### Calculated minimum direct gaps of crystals that contain gallium

Listed here are 9 crystals that contain gallium with their minimum direct gaps, calculated with vdW-DF2 in SIESTA. Structural relaxation had been done with PBEsol before these calculations. The column for mean atomic mass is derived from the formula alone.

| crystal | structure | mean atomic mass (u) | minimum direct gap (eV) |
|---|---|---|---|
| GaInCu2Te4 | I-4 | 102.8 | 0.2 |
| GaInN2 | Cm | 53.1 | 0.6 |
| AlGaInN3 | P3m1 | 42.3 | 1.1 |
| GaInP2 | I-42d | 61.6 | 1.2 |
| Al2GaInP4 | R3m | 45.3 | 1.4 |
| ScGaN2 | P3m1 | 35.7 | 1.6 |
| GaN | wurtzite | 41.9 | 2.0 |
| Ga2O3 | C2/m | 37.5 | 2.2 |
| Al2GaBN4 | P3m1 | 23.8 | 3.9 |

At 3.9 eV, the minimum direct gap of Al2GaBN4 is the largest in the set. The minimum direct gap of GaInCu2Te4 is the smallest, at 0.2 eV. There is a tendency for the minimum direct gap to decrease as the mean atomic mass increases. An exception is GaInP2. Its mean atomic mass is higher than that of GaInN2 (61.6 u against 53.1 u), but its minimum direct gap is larger: 1.2 eV against 0.6 eV. The mean minimum direct gap is 0.9 eV over the 5 crystals that contain indium and 2.4 eV over the remaining ones. Some of these crystals exist only on paper. The calculations do not show whether all of them can be made.